The elastic constant C11 and elastic constant C33 shown for these 17 crystals of three elements are calculated values, obtained with PBE in GPAW 26.7.0.

```
crystal   structure  C11 (GPa)  C33 (GPa)
Cs2SnF6       P-3m1      36.63         24
MgCd2Te3      I-4m2      57.17         45
Ga2CdSe4        I-4      47.44         48
InTlTe2      I4/mcm      29.24         51
HgCdSe2       P-4m2      68.00         54
MgCdTe2         R3m      55.31         57
YAgS2          R-3m     122.03         73
MgCd3Se4       P3m1      66.78         74
AlGa2Sb3      I-4m2      91.36         75
BaCd2As2      P-3m1      84.59         76
Zn3CdTe4       P3m1      67.82         82
Hg2SeS         R-3m      86.96         89
YInAg          I4mm      79.47         93
CdCu2Sn       P-6m2      83.64        115
Sc2SeO2      I4/mmm     226.29        172
Nb2BP      P6_3/mmc     336.00        393
ZrHfC2       P4/mmm     456.13        490
```

Crystals with a higher elastic constant C11 tend to have a higher elastic constant C33 as well. One pair that goes against it is YAgS2 and YInAg. Although YAgS2 has the higher elastic constant C11, 122.03 GPa compared with 79.47 GPa, its elastic constant C33 of 73 GPa is lower than the 93 GPa of YInAg. The same holds for AlGa2Sb3 compared with CdCu2Sn. Although AlGa2Sb3 has a higher elastic constant C11 (91.36 GPa versus 83.64 GPa), its elastic constant C33 of 75 GPa is lower than the value of 115 GPa for CdCu2Sn. Of all the crystals listed, ZrHfC2 has the highest elastic constant C11 (456.13 GPa) and InTlTe2 the lowest elastic constant C11 (29.24 GPa).